Here are 8 crystals of space group I4/mmm together with their elastic constant C11 and Young's modulus. These values are calculated, not measured: the method is MACE-MPA-0, and the program is MACE.

| crystal | C11 (GPa) | Young's modulus (GPa) |
|---|---|---|
| Ba3Au2O6 | 126.36 | 72.81 |
| NiRu2 | 448.10 | 334.51 |
| Bi2TeO2 | 142.81 | 86.92 |
| CaMn2Ga2 | 67.85 | 72.13 |
| ZrTiGe | 148.06 | 147.12 |
| CoAuSn | 129.68 | 58.62 |
| La2NiS4 | 113.83 | 61.69 |
| Li2PbSb2O7 | 241.48 | 169.87 |

- Of all the crystals listed, NiRu2 has the highest Young's modulus, 334.51 GPa, while CoAuSn has the lowest, 58.62 GPa.
- There is a clear tendency here: where the elastic constant C11 is higher, the Young's modulus is usually higher too.
- An exception appears with CoAuSn and CaMn2Ga2. Although CoAuSn has the higher elastic constant C11 (129.68 GPa against 67.85 GPa), its Young's modulus of 58.62 GPa is lower than the 72.13 GPa of CaMn2Ga2.